### Crystals of three elements: calculated mean nearest-neighbour distance and minimum direct gap

Using the unnamed code with revPBE, mean nearest-neighbour distance and minimum direct gap were calculated for 11 crystals of three elements. The table gives the results. No calculation lies behind the mean atomic mass. It is fixed by the composition in the formula.

```
crystal                    mean nearest-neighbour distance (Å)  mean atomic mass (u)  minimum direct gap (eV)
Zr2Pb3O7 (I4/mmm)                                        2.227                  76.3                    2.171
AlBiO3 (cubic perovskite)                                2.066                  56.8                    1.991
ZnGeN2 (Pna2_1)                                          1.930                  41.5                    1.585
GaAlP2 (P3m1)                                            2.396                  39.7                    1.532
AlSbO3 (cubic perovskite)                                2.047                  39.3                    1.186
SiGe5N8 (Pm)                                             1.829                  35.9                    2.114
GaAlN2 (P3m1)                                            1.932                  31.2                    2.606
BaBe3O4 (P-62c)                                          1.751                  28.5                    4.516
ScAlO3 (cubic perovskite)                                1.985                  24.0                    2.240
SrBe3O4 (P-62c)                                          1.720                  22.3                    4.229
CaBe3O4 (P-62c)                                          1.700                  16.4                    3.997
```

The mean atomic mass mostly runs against the minimum direct gap here, with some exceptions. Zr2Pb3O7 and AlSbO3 go against this: Zr2Pb3O7 has the larger minimum direct gap (2.171 eV against 1.186 eV), yet its mean atomic mass is higher, 76.3 u against 39.3 u.